## Table of effective electron mass, effective hole mass and minimum direct gap for crystals that contain oxygen

Listed below are 19 crystals that contain oxygen with their effective electron mass, effective hole mass and minimum direct gap. The values were calculated in SIESTA at the PBE level. All crystals were taken in structures that had already been relaxed with PBEsol.

```
crystal               electron mass (mₑ)  hole mass (mₑ)  minimum direct gap (eV)
Si2SnO6 (C2)                         0.6           3.024                      3.6
Al2Ga2GeO8 (C2/m)                    0.3           2.829                      3.0
Si2GeSnO8 (P3m1)                     0.7           2.164                      3.1
ScTa2AlO8 (P2)                       1.8           1.944                      3.8
Al3GaO6 (R3)                         0.4           1.826                      4.9
Zn2Al3InO8 (R-3m)                    0.3           1.786                      3.1
HfSnO4 (Cmmm)                        0.3           1.715                      2.2
ZrGe2SnO8 (Pmm2)                     0.2           1.649                      0.9
BaZrCl2O2 (P4mm)                     0.7           1.508                      1.8
BaSn2PbO6 (Amm2)                     0.2           1.415                      1.5
Sr2ZrTiO6 (P4/mmm)                   0.6           1.348                      2.1
Si3SnO8 (C2/m)                       0.4           1.341                      3.2
Zn3AlGaO6 (R3m)                      0.2           1.154                      1.5
La4Zr2HfO12 (R-3)                    1.4           1.116                      4.1
Zn3Ga2O6 (R3m)                       0.2           1.035                      1.2
Zn3In2O6 (R3m)                       0.2           0.862                      0.8
CsInO2 (P6_3/mmc)                    0.3           0.859                      2.1
HfAl2PbO6 (I-42m)                    1.0           0.756                      3.4
ZrHfSn2Pb4O12 (Amm2)                 0.5           0.662                      2.3
```

Where the effective electron mass was larger, the minimum direct gap was usually larger too. The tendency did not hold for BaZrCl2O2 and Zn2Al3InO8. BaZrCl2O2 had an effective electron mass of 0.7 mₑ and a minimum direct gap of 1.8 eV, while Zn2Al3InO8 had 0.3 mₑ and 3.1 eV, so the larger effective electron mass came with the smaller minimum direct gap. Of the crystals in the table, 4 contain zinc. Their minimum direct gap averaged 1.6 eV, whereas the others averaged 2.8 eV.